## Calculated maximum atomic spin moment, band gap on the k-point mesh, volume per atom and formation energy across crystals that contain fluorine

For 9 crystals that contain fluorine, the table gives the maximum atomic spin moment, band gap on the k-point mesh, volume per atom and formation energy that VASP 6.6.1 yields at the PBE+U level. Zero stands for any gap under 0.1 eV.

```
crystal,max. spin moment of an atom (μB),gap on the k-point mesh (eV),volume per atom (Å³),formation energy (eV/atom)
K4MnNi3F12 (R-3m),4.7,4.18,14.85,-2.74
KMnCu2F7 (C2/m),4.4,0.00,14.77,-2.37
MnZnAg2F7 (Imma),3.9,0.35,14.17,-2.17
MgMn2F10 (C2),2.9,1.06,13.37,-2.74
SrCrCoF7 (C2),2.9,3.07,13.18,-3.18
CoAuF3 (R-3c),2.8,0.35,13.37,-1.53
Mg3CrO4F (I4/mcm),2.8,1.64,10.49,-2.50
K2LiNiF6 (Fm-3m),2.3,2.34,13.08,-2.70
Rb3Ni2F9 (P6_3/mmc),2.3,2.40,16.73,-2.47
```

Crystals with a larger band gap on the k-point mesh mostly have a lower formation energy. An exception is Rb3Ni2F9, whose band gap on the k-point mesh of 2.40 eV is larger than that of MgMn2F10 (1.06 eV), while its formation energy, −2.47 eV/atom, is higher than that of MgMn2F10, −2.74 eV/atom.